# The work function and density of states near the Fermi level of films with (100) faces

Listed below are the work function and density of states near the Fermi level of 12 films with (100) faces, each of them calculated at the PBE level with VASP. The calculations start from crystal structures that had already been relaxed with LDA.

| crystal | crystal structure | film | work function (eV) | DOS within 0.2 eV of the Fermi level (states/eV per atom) |
|---|---|---|---|---|
| NiGe(100) | Pnma | 10.5 Å | 4.6 | 0.431 |
| CaZnBeGe2(100) | P4/nmm | 8.1 Å | 3.9 | 0.256 |
| Au(100) | I4/mmm | 8.5 Å | 4.9 | 0.303 |
| SrCaSi2(100) | – | 9 Å, Ca at the surface | 3.5 | 0.753 |
| SrScSi2(100) | – | 9 Å, Sc at the surface | 3.9 | 1.098 |
| VO2(100) | P4_2/mnm | 4.5 Å | 5.2 | 0.935 |
| W3Si4Ge2(100) | C2/m | 17.8 Å | 4.6 | 0.313 |
| YIr2Si2(100) | I4/mmm | 12.0 Å | 4.3 | 0.497 |
| Ti3Ir3S2O10(100) | – | 10 Å, S at the surface | 6.2 | 0.611 |
| TiSi(100) | Pnma | 9.6 Å | 2.9 | 0.538 |
| WO2(100) | rutile | 12.3 Å | 5.9 | 0.324 |
| TiIrO4(100) | – | 10 Å, O at the surface | 5.8 | 0.612 |

No clear relation between the work function and the density of states near the Fermi level emerges from these results. For the 3 crystals that contain germanium, the density of states near the Fermi level averages 0.333 states/eV per atom, whereas for the remaining crystals it averages 0.630 states/eV per atom.